**Computed shear modulus and Poisson's ratio in crystals that contain magnesium**

For this exercise I calculated the shear modulus and Poisson's ratio of 20 crystals that contain magnesium with PBEsol, running Quantum ESPRESSO, and collected the results in the table below.

```
crystal,structure,shear modulus (GPa),Poisson's ratio
MgHg2Te3,P3m1,12.41,0.36
Mg3Te2Se,I-4m2,12.49,0.36
MgHg,CsCl type,14.17,0.38
MgHgO2,P3m1,16.38,0.42
MgZnCdS3,C222_1,21.57,0.35
Mg2AgSb,Heusler,21.78,0.33
MgZn5Se6,P3m1,24.79,0.32
MgZn2SeS2,I-4m2,25.66,0.33
Mg3As2,C2/m,25.75,0.30
Mg4H5F3,Imm2,37.68,0.26
MgF2,fluorite,38.24,0.35
SrMg2AsP,P3m1,39.78,0.20
CaMg2AsP,P3m1,40.45,0.21
MgZnO2,Cm,42.16,0.36
MgO,zinc blende,45.62,0.33
MgSiO3,C2/m,70.10,0.32
SrMg2N2,P-3m1,74.10,0.20
Ca2MgO3,P-3m1,80.92,0.23
MgGa2GeN4,I-4,93.58,0.27
MgZnAl4O8,F-43m,100.35,0.28
```

On the whole, shear modulus falls as Poisson's ratio rises in this table, though not in every case. Compare MgZnO2 with MgZn5Se6: with Poisson's ratio values of 0.36 and 0.32, the Poisson's ratio of MgZnO2 is higher. Its shear modulus, however, is higher, at 42.16 GPa against 24.79 GPa. Averaged over the 3 crystals that contain mercury, the Poisson's ratio is 0.39, against 0.29 for the rest.